Table of band gaps for crystals of space group C2

Quantum ESPRESSO 7.5 calculations with PBE+D3(BJ) supplied the band gaps of the 7 crystals of space group C2 tabulated below. The geometries used here come from an earlier relaxation with PBE. Mean atomic masses in the table come directly from the formulas, not from the calculations.

| crystal | band gap (eV) | mean atomic mass (u) |
|---|---|---|
| Si3Ge3N8 | 2.8 | 30 |
| Al6Sb2AsP3 | 0.8 | 48 |
| In3Ag7 | 0.0 | 110 |
| In3Au7 | 0.0 | 172 |
| Ge2SnO6 | 2.5 | 40 |
| Si2SnO6 | 3.3 | 30 |
| In3Cu7 | 0.0 | 79 |

Crystals with a larger band gap tend to have a lower mean atomic mass. A mean band gap of 0.0 eV holds for the 3 crystals that contain indium. For the remaining crystals it is 2.4 eV.